Table below has 13 crystals that contain aluminium. Columns: density and volume per atom. All values calculated with PBE in VASP.

```
crystal   structure  density (g/cm³)  volume per atom (Å³)
AlGa2Sb3     P4/mmm             6.28                 23.44
Al6Co5Ni     P4/mmm             6.08                 11.73
AlInSbN2       P3m1             5.81                 16.67
Al4Pt         P-6m2             5.80                 17.35
Li4LuAl2      F-43m             3.16                 19.26
Al3O4          R-3m             3.13                 10.99
AlSi3        I4/mmm             3.11                 14.86
Al6O           P3m1             2.83                 14.93
LiAl2B2        P3m1             2.28                 12.04
TiAl2C2      P6/mmm             2.25                 18.61
AlB2H2         Immm             2.17                  7.74
AlH            Fmmm             1.67                 13.94
Al2H         P6/mmm             1.57                 19.42
```

Volume per atom runs from 7.74 Å³ for AlB2H2 up to 23.44 Å³ for AlGa2Sb3. Sorting by density says little about volume per atom here. To get density, divide the mean atomic mass (u) by the volume per atom (Å³). Then multiply by 1.6605. The result is in g/cm³.